**Table of volume per atom and density for crystals that contain palladium**

The values in this table are volume per atom and density for 11 crystals that contain palladium, calculated in LAMMPS at the EAM level. The mean atomic mass in the table is not a calculated result. It follows directly from the formula.

```json
[
  {"crystal": "Pd4Pt", "structure": "R-3m", "mean atomic mass (u)": 124, "volume per atom (Å³)": 14.7, "density (g/cm³)": 14.04},
  {"crystal": "Fe3Ni7PdPt", "structure": "Pmmm", "mean atomic mass (u)": 73, "volume per atom (Å³)": 11.7, "density (g/cm³)": 10.45},
  {"crystal": "CoPd8", "structure": "I4/mmm", "mean atomic mass (u)": 101, "volume per atom (Å³)": 14.4, "density (g/cm³)": 11.68},
  {"crystal": "Ni3Pd", "structure": "Fm-3m", "mean atomic mass (u)": 71, "volume per atom (Å³)": 12.4, "density (g/cm³)": 9.47},
  {"crystal": "CoPd", "structure": "Cmmm", "mean atomic mass (u)": 83, "volume per atom (Å³)": 13.2, "density (g/cm³)": 10.42},
  {"crystal": "PdPt", "structure": "I4_1/amd", "mean atomic mass (u)": 151, "volume per atom (Å³)": 14.7, "density (g/cm³)": 17.00},
  {"crystal": "Fe2CoNi4Pd", "structure": "Pmmm", "mean atomic mass (u)": 64, "volume per atom (Å³)": 11.7, "density (g/cm³)": 9.09},
  {"crystal": "Ta6PdPt", "structure": "P4/mmm", "mean atomic mass (u)": 173, "volume per atom (Å³)": 17.9, "density (g/cm³)": 16.13},
  {"crystal": "Fe5Co2Pd3", "structure": "P4/mmm", "mean atomic mass (u)": 72, "volume per atom (Å³)": 12.6, "density (g/cm³)": 9.46},
  {"crystal": "Co5AgPd", "structure": "P2_1/m", "mean atomic mass (u)": 73, "volume per atom (Å³)": 12.7, "density (g/cm³)": 9.49},
  {"crystal": "Fe3CoCuPd", "structure": "Amm2", "mean atomic mass (u)": 66, "volume per atom (Å³)": 12.3, "density (g/cm³)": 8.90}
]
```

If you compare mean atomic masses and volumes per atom, the crystals with the higher mean atomic masses mostly also have the larger volumes per atom. The trend does not hold everywhere. Fe3Ni7PdPt has a higher mean atomic mass than Ni3Pd (73 u vs. 71 u), and still its volume per atom (11.7 Å³) is smaller than that of Ni3Pd (12.4 Å³). The mean volume per atom is 12.1 Å³ for the 4 crystals that contain iron and 14.3 Å³ for all the others.